## Shear modulus, elastic constant C12 and Poisson's ratio for crystals of four elements

12 crystals of four elements, each with its shear modulus, elastic constant C12 and Poisson's ratio. The numbers come from my SevenNet-0+D3(BJ) calculations in SevenNet.

```
crystal,shear modulus (GPa),C12 (GPa),Poisson's ratio
InSbTe2S (R3m),7,39.8,0.42
KNa4AgSb2 (R-3m),5,21.1,0.39
Zn2GeSnO6 (R3),39,153.7,0.39
Zn2SiSnO6 (R3),41,162.4,0.39
MgZnCd2Se4 (P3m1),13,44.2,0.38
BiSbTeSe2 (R-3m),14,34.4,0.35
LaZnSbO (P4/nmm),23,61.7,0.33
MgCdGe2O6 (R3),67,140.9,0.32
MgSc4ZnO8 (F-43m),62,115.2,0.32
ScTaSi2O8 (I-4m2),98,88.8,0.31
RbKMnF4 (I4mm),19,19.0,0.29
ScAl6InN8 (R-3m),137,142.6,0.24
```

- The elastic constant C12 is highest for Zn2SiSnO6, with 162.4 GPa, and lowest for RbKMnF4, with 19.0 GPa.
- Where the elastic constant C12 is higher, the shear modulus is mostly higher as well.
- Compare Zn2GeSnO6 and ScTaSi2O8. The elastic constant C12 of Zn2GeSnO6 is higher (153.7 GPa against 88.8 GPa), but its shear modulus, 39 GPa, is lower than that of ScTaSi2O8, 98 GPa.
- MgCdGe2O6 and ScAl6InN8 have nearly the same elastic constant C12, 140.9 GPa and 142.6 GPa, but clearly different shear moduli: 67 GPa and 137 GPa.